## Electron affinity, surface energy and minimum direct gap of films that contain aluminium

For 9 films that contain aluminium we calculated the electron affinity, surface energy and minimum direct gap with PBE, using GPAW 26.7.0, and the results are collected in the table below.

| crystal | crystal structure | film | electron affinity (eV) | surface energy (J/m²) | minimum direct gap (eV) |
|---|---|---|---|---|---|
| ScAlAs2(11-20) | R-3m | 3.8 Å | 3.92 | 0.61 | 1.07 |
| AlCuO2(11-20) | P6_3/mmc | 7.2 Å | 3.24 | 1.28 | 1.49 |
| AlGa2SbAs2(11-20) | P3m1 | 10.4 Å | 4.12 | 0.51 | 0.91 |
| AlInP2(11-20) | R3m | 12.1 Å | 4.01 | 0.71 | 1.64 |
| Al2Ga2InSb5(100) | Imm2 | 6.7 Å | 4.56 | 0.49 | 0.40 |
| Al2CO(11-20) | P-6m2 | 10.4 Å | 2.91 | 1.25 | 2.34 |
| Al2O3(0001) | R-3c | 8.8 Å | 1.89 | 1.56 | 4.69 |
| GaAlP2(11-20) | P3m1 | 5.8 Å | 4.56 | 0.79 | 1.46 |
| AlB2N3(100) | Imm2 | 8.2 Å | 3.22 | 1.64 | 2.65 |

The minimum direct gap and the surface energy broadly rise together: a larger minimum direct gap usually comes with a higher surface energy. A counterexample is AlInP2(11-20), whose minimum direct gap (1.64 eV) is larger than that of AlCuO2(11-20) (1.49 eV) but whose surface energy (0.71 J/m²) is lower than the value for AlCuO2(11-20) (1.28 J/m²).

The surface energy is highest for AlB2N3(100) (1.64 J/m²) and lowest for Al2Ga2InSb5(100) (0.49 J/m²). The 3 crystals that contain gallium have a mean surface energy of 0.60 J/m², compared with 1.18 J/m² for the others.